A table of crystals of two elements and their minimum direct gap, Young's modulus and longitudinal speed of sound

Below are calculated minimum direct gap, Young's modulus and longitudinal speed of sound for 9 crystals of two elements. The calculations used r2SCAN and ran in GPAW. The mean atomic mass is not a calculated result. It follows directly from each formula.

```
crystal     structure  minimum direct gap (eV)  mean atomic mass (u)  Young's modulus (GPa)  longitudinal speed of sound (km/s)
CsBr        rock salt                      4.9                106.41                  13.95                               2.304
NaI         rock salt                      4.4                 74.95                  25.36                               2.885
AgBr        rock salt                      3.2                 93.89                  28.27                               3.040
RbF         rock salt                      6.5                 52.23                  29.92                               3.380
Si3As4          P-43m                      0.8                 54.85                 112.55                               5.511
Si3Ge5          P-43m                      0.8                 55.93                 145.83                               6.174
Mg2Si    antifluorite                      2.5                 25.56                 119.02                               7.962
AlP       zinc blende                      3.9                 28.98                 130.10                               8.278
SiC             P-6m2                      3.2                 20.05                 400.90                              11.939
```

SiC has the highest longitudinal speed of sound in the table, at 11.939 km/s. CsBr has the lowest, at 2.304 km/s. Sort the crystals by Young's modulus, and the longitudinal speed of sound mostly climbs along with it. The tendency does not hold for Si3Ge5 and Mg2Si. With 145.83 GPa against 119.02 GPa, Si3Ge5 has the higher Young's modulus, but with 6.174 km/s against 7.962 km/s, its longitudinal speed of sound is lower. The 4 crystals that contain silicon have a mean longitudinal speed of sound of 7.896 km/s. The others average 3.977 km/s.